**Crystals of space group P3m1 and their elastic constant C13, elastic constant C33, transverse speed of sound and elastic constant C44**

This table collects calculated elastic constant C13, elastic constant C33, transverse speed of sound and elastic constant C44 for 7 crystals of space group P3m1, obtained with r2SCAN+D3(BJ) as implemented in VASP.

```
crystal     C13 (GPa)  C33 (GPa)  transverse speed of sound (km/s)  C44 (GPa)
AlGaInAs3          36     147.01                             2.813         35
AlGaIn2P4          41     171.14                             3.188         34
GaInAs2            31     136.41                             2.522         29
AlGaInSb3          27     103.94                             2.271         25
InAlSb2            25     106.84                             2.306         21
GaInSb2            23     108.51                             2.141         21
AlGaIn2Sb4         24     104.70                             2.218         21
```

- The transverse speed of sound ranges from 2.141 km/s for GaInSb2 to 3.188 km/s for AlGaIn2P4.
- On the whole, the transverse speed of sound follows the elastic constant C13, with a higher elastic constant C13 usually accompanied by a higher transverse speed of sound.
- For AlGaInSb3 and InAlSb2, the tendency is reversed. Although AlGaInSb3 has the higher elastic constant C13 (27 GPa against 25 GPa), its transverse speed of sound of 2.271 km/s is lower than that of InAlSb2, 2.306 km/s.
- Split by whether they contain antimony, the crystals give mean values of transverse speed of sound of 2.234 km/s for the 4 that do and 2.841 km/s for those that do not.